# Results for crystals that contain sulfur: formation energy, mean nearest-neighbour distance and density

This page gives calculated formation energy, mean nearest-neighbour distance and density for 18 crystals that contain sulfur. The calculations were done in SIESTA at the PBEsol level. The mean atomic mass in the table comes straight from the formula, not from the calculations.

| crystal | formation energy (eV/atom) | mean nearest-neighbour distance (Å) | density (g/cm³) | mean atomic mass (u) |
|---|---|---|---|---|
| V2S5 (I4/mmm) | −0.4614 | 2.1827 | 2.19 | 37 |
| MgIn2S4 (spinel) | −0.9077 | 2.5258 | 4.00 | 55 |
| ZnSnS2 (P-4m2) | −0.3690 | 2.4743 | 4.01 | 62 |
| AlGa3Te2S4 (Cm) | −0.6765 | 2.3613 | 4.07 | 62 |
| Ti3FeS6 (R-3) | −1.3808 | 2.3127 | 4.17 | 39 |
| ZrS2 (Pa-3) | −1.5144 | 2.5621 | 4.21 | 52 |
| AlGaAg2S4 (I-42m) | −0.6345 | 2.3484 | 4.33 | 55 |
| TiSn3Se2S6 (C2) | −0.6209 | 2.5209 | 4.42 | 63 |
| InS (I4/mcm) | −0.5002 | 2.7076 | 4.99 | 73 |
| TiVW2S8 (Cmm2) | −0.8324 | 2.3231 | 5.51 | 60 |
| In4Te2SeS (Fmm2) | −0.3445 | 2.8486 | 5.94 | 103 |
| PdWS4 (Imma) | −0.3890 | 2.3891 | 6.04 | 70 |
| AlW2Mo2S8 (Imm2) | −1.0148 | 2.3190 | 6.20 | 65 |
| GaAgSO (R3m) | −0.7584 | 2.3152 | 6.60 | 56 |
| TaRuS4 (P2_1/c) | −0.7758 | 2.3604 | 6.95 | 68 |
| ZnHg3Te2S2 (P3m1) | −0.2583 | 2.5464 | 7.16 | 123 |
| Hg4TeSeS2 (R3m) | −0.2367 | 2.6097 | 7.76 | 134 |
| HfPbSO2 (P4/mmm) | −2.1129 | 2.3203 | 8.70 | 90 |

In terms of density, V2S5 sits at the low end with 2.19 g/cm³ and HfPbSO2 at the high end with 8.70 g/cm³. There is a rough trend that the mean atomic mass is higher where the density is higher. GaAgSO and InS go the other way. Although the density of GaAgSO (6.60 g/cm³) is higher than that of InS (4.99 g/cm³), the mean atomic mass of GaAgSO (56 u) is lower than that of InS (73 u). With a volume per atom of 24.429 Å³ against 14.190 Å³ for GaAgSO, the atoms of InS are spread out enough to make it the less dense of the two, despite their higher mass.